Listed here are 10 crystals that contain selenium, each with its density and volume per atom as calculated in VASP 6.6.1 at the PBE level.

```
crystal           density (g/cm³)  volume per atom (Å³)
GaAsSe3 (P4mm)                4.8                  26.6
Ti3Te2Se (P4mm)               6.2                  21.4
Ga2SnSe (P3m1)                4.9                  28.8
Mg3CdSe4 (Cm)                 3.8                  27.7
Be2Se (P-4m2)                 3.6                  15.0
ZnCdSe2 (R3m)                 5.2                  26.7
ScAsSe4 (P4/mmm)              5.2                  23.4
PdPtSe2 (P-3m1)              10.0                  19.1
GaSeS2 (P4/mmm)               3.9                  22.8
ZnBe2Se3 (Cm)                 4.6                  19.4
```

No clear trend links the volume per atom to the density in the data shown here. The density of a crystal follows directly from two numbers: the mean atomic mass and the volume per atom. Dividing the first, in u, by the second, in Å³, and multiplying by 1.6605 gives g/cm³.

Taken as a group, the 3 crystals that contain gallium have a mean volume per atom of 26.1 Å³, the others one of 21.8 Å³. The largest volume per atom in the table belongs to Ga2SnSe (28.8 Å³), and the smallest to Be2Se (15.0 Å³). Volumes from PBE are usually a little larger than measured values, so the densities here are likely slightly too low.